# Tabulated minimum direct gap and mean nearest-neighbour distance for crystals that contain lead

For 11 crystals that contain lead, the minimum direct gap and mean nearest-neighbour distance were computed with Quantum ESPRESSO using rev-vdW-DF2. The values are collected in the table below.

```
crystal  structure  minimum direct gap (eV)  mean nearest-neighbour distance (Å)
PbCl2         Cmce                      3.0                                 2.91
Pb3SO6      P2_1/m                      2.9                                 1.88
PbI2          Cmce                      2.2                                 3.24
PbF4        I4/mmm                      2.1                                 2.06
ZnPb2I6       P3m1                      1.7                                 3.13
GePbPBr     Pmn2_1                      1.0                                 2.66
ZnPbSeS      P-6m2                      1.0                                 2.52
SrPbH4      P4/nmm                      0.8                                 2.23
PbSnS2        P4mm                      0.7                                 2.78
ZnPbTe2      P-6m2                      0.7                                 2.78
SnPbSe2       P4mm                      0.5                                 2.92
```

- Across these crystals, minimum direct gap and mean nearest-neighbour distance appear to vary independently of one another.
- Of the crystals listed, PbI2 has the largest mean nearest-neighbour distance, at 3.24 Å, and Pb3SO6 the smallest, at 1.88 Å.
- Between PbCl2 and SnPbSe2, the mean nearest-neighbour distance hardly differs (2.91 Å compared with 2.92 Å), while the minimum direct gap differs markedly (3.0 eV compared with 0.5 eV).